To get a feel for how such data can be read, we start from a table of 10 crystals that contain cobalt. Their density and mean nearest-neighbour distance were calculated with SevenNet-l3i5 in SevenNet 0.13.0.

```
crystal     structure  density (g/cm³)  mean nearest-neighbour distance (Å)
Co2WTeO8           P2            6.731                                1.936
CoPb2TeO6       Fm-3m            8.724                                2.145
CoWP             Pnma           12.324                                2.248
CoNi3Si4       Pmc2_1            5.949                                2.289
Fe4Co6NiPt       Fmm2           10.046                                2.455
MnAl4Co2Ni       Pmmm            5.820                                2.485
MnAl2Co        P4/mmm            5.648                                2.497
CoPd             Cmmm           10.282                                2.567
TiAlCoIr         Pmmm           10.023                                2.582
CoRu7            Pmmm           11.639                                2.602
```

Reading down the column, we find that the density is highest for CoWP, at 12.324 g/cm³, and lowest for MnAl2Co, at 5.648 g/cm³. Sorting the table by density leaves the values of mean nearest-neighbour distance in no recognisable order, so the two appear unrelated in this set. If we separate the crystals that contain aluminium from the others, we find a mean density of 7.164 g/cm³ for these 3 and 9.385 g/cm³ for the remaining ones.